### Outward shift of the neighbours and maximum shift of a host atom of germanium vacancies

This table gives outward shift of the neighbours and maximum shift of a host atom for 13 germanium vacancies. Calculations done in GPAW at the PBEsol level.

```
crystal   crystal structure                                                                                defect  mean outward shift of neighbours (Å)  max. shift of a host atom (Å)
GeSnTe2              P4/mmm                                                          Ge vacancy, cell of 31 atoms                                 0.079                           0.08
In2GeTe4                  –                                                   Ge vacancy, sheet, cell of 27 atoms                                -0.057                           0.33
Ba5Ge3               P4/ncc                                           Ge vacancy (next to 1 Ge), cell of 31 atoms                                -0.075                           0.27
VGe3                  Pm-3n                                                          Ge vacancy, cell of 31 atoms                                -0.094                           0.33
Ge                 P6_3/mmc                                            Ge vacancy (site 2 of 2), cell of 31 atoms                                -0.311                           0.33
SiGe                     Pm                                            Ge vacancy (site 3 of 4), cell of 31 atoms                                -0.349                           0.47
Si9Ge                   I-4                                                          Ge vacancy, cell of 39 atoms                                -0.366                           0.39
SiGe5                  Imm2                                  Ge vacancy (next to 3 Ge and 1 Si), cell of 29 atoms                                -0.394                           0.51
Ge6SnC                 P3m1                                            Ge vacancy (site 4 of 6), cell of 31 atoms                                -0.421                           0.46
Si3Ge4Sn               Pmm2                                           Ge vacancy (next to 4 Si), cell of 31 atoms                                -0.461                           0.49
Ge3Sn                   R3m                                  Ge vacancy (next to 3 Ge and 1 Sn), cell of 27 atoms                                -0.507                           2.08
SiGe5Sn2               P3m1  Ge vacancy (site 5 of 5), −2.4% biaxial strain in the (0001) plane, cell of 31 atoms                                -0.538                           1.92
Si4Ge3Sn               Pmm2                                            Ge vacancy (site 1 of 2), cell of 31 atoms                                -0.648                           2.33
```

Most crystals here follow one pattern. The larger the maximum shift of a host atom, the smaller the outward shift of the neighbours. A few break it. One case that does not fit: the Ge vacancy in In2GeTe4 against the Ge vacancy in Ba5Ge3. The maximum shift of a host atom of the Ge vacancy in In2GeTe4 is larger (0.33 Å against 0.27 Å). Its outward shift of the neighbours is larger (-0.057 Å against -0.075 Å). Average maximum shift of a host atom: 1.23 Å over the 6 crystals that contain tin, 0.38 Å over all others.